Table of effective electron mass and minimum direct gap for crystals that contain potassium

For 9 crystals that contain potassium, we calculated the effective electron mass and minimum direct gap with SCAN, running VASP. Here is what came out. For the geometry, we relied on structures relaxed earlier with PBEsol.

```
crystal    structure  electron mass (mₑ)  minimum direct gap (eV)
KLaZr2O6      P4/mmm                0.58                      3.8
KYZr2O6       P4/mmm                0.54                      3.6
KZr2BiO6      P4/mmm                0.46                      2.9
KScSn2O6      P4/mmm                0.26                      2.8
KTiBiO4       P4/nmm                0.91                      2.8
KCuAgI3         Pmm2                0.23                      2.0
KGaO2       P6_3/mmc                0.38                      1.9
K4BeSb2         R-3m                0.27                      1.5
K2NaGaAs2       Ibam                0.15                      1.3
```

Of the crystals in the table, KLaZr2O6 has the largest minimum direct gap, at 3.8 eV, and K2NaGaAs2 the smallest, at 1.3 eV. Where the minimum direct gap is larger, the effective electron mass is usually larger too. Compare KYZr2O6 with KTiBiO4. The minimum direct gap is larger for KYZr2O6 (3.6 eV against 2.8 eV), but the effective electron mass of KYZr2O6 is smaller (0.54 mₑ against 0.91 mₑ). Averaged over the 3 crystals that contain zirconium, the minimum direct gap is 3.4 eV. The other crystals average 2.0 eV.

Whether all of these crystals can be made is not something these calculations tell us, and some are known only on paper.